Listed in the table are the band gap, energy above the bulk and mean nearest-neighbour distance of 7 single layers, computed with PBE+D3(BJ) using the VASP code.

```
crystal    band gap (eV)  energy above the bulk (J/m²)  mean nearest-neighbour distance (Å)
Hf2BrN2Cl           2.20                          0.30                               2.3446
WMo2Se2S4           1.72                          0.54                               2.4286
In2SbI              0.78                          0.24                               2.9396
CuSbPCl             0.63                          0.61                               2.5019
ZrHfTeSe3           0.00                          0.44                               2.7005
WSeC                0.00                          0.74                               2.0339
Y2BBr2N             0.00                          0.25                               2.1924
```

There is no obvious tendency connecting band gap and mean nearest-neighbour distance in this table, so one cannot be used to guess the other.